## Calculated effective hole mass and effective electron mass of crystals of space group P6_3mc that contain carbon

The table gives the effective hole mass and effective electron mass calculated for 6 crystals of space group P6_3mc that contain carbon. The calculations were performed with CP2K 2026.2 at the PBE level. The atomic positions and cell parameters had been optimized with PBEsol before these calculations were performed. The mean atomic mass was obtained from the formula and not from the calculations.

| crystal | hole mass (mₑ) | mean atomic mass (u) | electron mass (mₑ) |
|---|---|---|---|
| TaGaC2 | 0.94 | 68.7 | 0.42 |
| SnC | 0.30 | 65.4 | 0.13 |
| HfSiC2 | 1.21 | 57.6 | 0.51 |
| TiSiC2 | 0.65 | 25.0 | 0.36 |
| Al5C3N | 0.91 | 20.5 | 0.34 |
| SiC | 0.63 | 20.0 | 0.36 |

Of all entries, HfSiC2 shows the largest effective electron mass (0.51 mₑ) and SnC the smallest (0.13 mₑ). Crystals with a larger effective electron mass tend to have a larger effective hole mass as well. An exception is found for SiC and Al5C3N. The effective electron mass of SiC is larger (0.36 mₑ against 0.34 mₑ), yet its effective hole mass is smaller (0.63 mₑ against 0.91 mₑ).